Maximum zone-centre phonon frequency without LO shift, mean nearest-neighbour distance and minimum direct gap for a set of crystals that contain gold

Calculations with r2SCAN, performed in the unnamed code, yield the maximum zone-centre phonon frequency without LO shift, mean nearest-neighbour distance and minimum direct gap of the 15 crystals that contain gold listed below.

| crystal | max. phonon at Γ, no LO shift (cm⁻¹) | mean nearest-neighbour distance (Å) | minimum direct gap (eV) |
|---|---|---|---|
| AuCSN (R3m) | 2190.6 | 1.5155 | 1.95 |
| Y2ScAu3O6 (C2/m) | 664.3 | 2.0760 | 2.76 |
| YAuO2 (R-3m) | 658.3 | 2.0850 | 3.02 |
| NaAuO (Cmme) | 639.7 | 2.0647 | 2.09 |
| AuBS2 (I-42d) | 619.6 | 2.0918 | 1.99 |
| LiAuO (Fddd) | 519.2 | 1.9957 | 0.96 |
| CdAgAuSiS4 (I-4) | 494.2 | 2.2913 | 1.06 |
| Mg2GaAuS4 (I-42m) | 358.7 | 2.3541 | 2.00 |
| GaAuS2 (I-42d) | 354.3 | 2.3483 | 0.36 |
| GaAuSnS4 (I-4) | 351.7 | 2.3415 | 1.27 |
| Cs4Au6S5 (P31m) | 350.5 | 2.6469 | 2.60 |
| In2AgAuS4 (I-4) | 318.8 | 2.4984 | 0.25 |
| Mg2AlAuTe4 (I-42m) | 305.9 | 2.6902 | 1.66 |
| LiAuTe (Fddd) | 299.3 | 2.6761 | 2.03 |
| Sr2Au2SeSF2 (P4mm) | 298.8 | 2.6134 | 0.68 |

The highest maximum zone-centre phonon frequency without LO shift in the table belongs to AuCSN, with 2190.6 cm⁻¹, and the lowest to Sr2Au2SeSF2, with 298.8 cm⁻¹. Crystals with a larger mean nearest-neighbour distance tend to have a lower maximum zone-centre phonon frequency without LO shift. The tendency does not hold for YAuO2 and LiAuO. With a mean nearest-neighbour distance of 2.0850 Å, YAuO2 exceeds LiAuO (1.9957 Å), but the maximum zone-centre phonon frequency without LO shift of YAuO2, 658.3 cm⁻¹, is higher than that of LiAuO, 519.2 cm⁻¹.